Calculated lattice parameter a, elastic constant C12, elastic constant C11 and elastic constant C13 of crystals of space group P-4m2 that contain phosphorus

The following table gives the calculated lattice parameter a, elastic constant C12, elastic constant C11 and elastic constant C13 of 8 crystals of space group P-4m2 that contain phosphorus. The calculations were carried out with PET-OMAD-S+D3(BJ) in UPET 0.3.1.

```
crystal  a (Å)  C12 (GPa)  C11 (GPa)  C13 (GPa)
In2AsP    4.19         32     109.22       52.1
Ga2AsP    3.88         30     137.66       58.0
AlIn3P4   4.04         37     124.90       60.4
GaInP2    3.95         37     130.25       61.2
Al2AsP    3.91         37     140.12       62.9
AlGa3P4   3.82         35     154.25       65.5
GaAlP2    3.82         37     154.09       66.7
AlB3P4    3.28         43     257.58       91.9
```

The lattice parameter a ranges from 3.28 Å for AlB3P4 to 4.19 Å for In2AsP. The lattice parameter a and the elastic constant C11 are broadly related in the opposite sense, a larger lattice parameter a usually going with a lower elastic constant C11. The tendency does not hold for Al2AsP and Ga2AsP. Here Al2AsP has the larger lattice parameter a (3.91 Å, against 3.88 Å for Ga2AsP), but its elastic constant C11, 140.12 GPa, is higher than the 137.66 GPa found for Ga2AsP. When one element is exchanged for its heavier homologue down the group, as in Al2AsP 3.91 Å, Ga2AsP 3.88 Å, In2AsP 4.19 Å, the lattice parameter a does not change in a single direction.